A comparison of band gaps across crystals of space group Pmn2_1

Calculations with LAK, performed in VASP 6.6.1, provide the band gaps of the 6 crystals of space group Pmn2_1 gathered in the following table. All calculations start from crystal structures that were first relaxed with r2SCAN. The column for mean atomic mass is derived from the chemical formula rather than from the calculations.

| crystal | band gap (eV) | mean atomic mass (u) |
|---|---|---|
| WSnO5 | 1.31 | 54.65 |
| GaHO2 | 4.38 | 25.68 |
| HfTaN | 0.00 | 124.48 |
| TiWO5 | 1.24 | 44.53 |
| InHO2 | 2.81 | 36.96 |
| AlHO2 | 7.26 | 15.00 |

On the whole, the band gap is smaller where the mean atomic mass is higher, although the trend is not strict. An example of an exception is provided by WSnO5 and TiWO5. The mean atomic mass is higher for WSnO5 (54.65 u) than for TiWO5 (44.53 u), but the band gap is larger for WSnO5, at 1.31 eV against 1.24 eV. In the sequence AlHO2 7.26 eV, GaHO2 4.38 eV, InHO2 2.81 eV, where only one element changes down a group, each step brings a decrease in band gap. In terms of band gap, the table spans from HfTaN, at 0.00 eV, up to AlHO2, at 7.26 eV.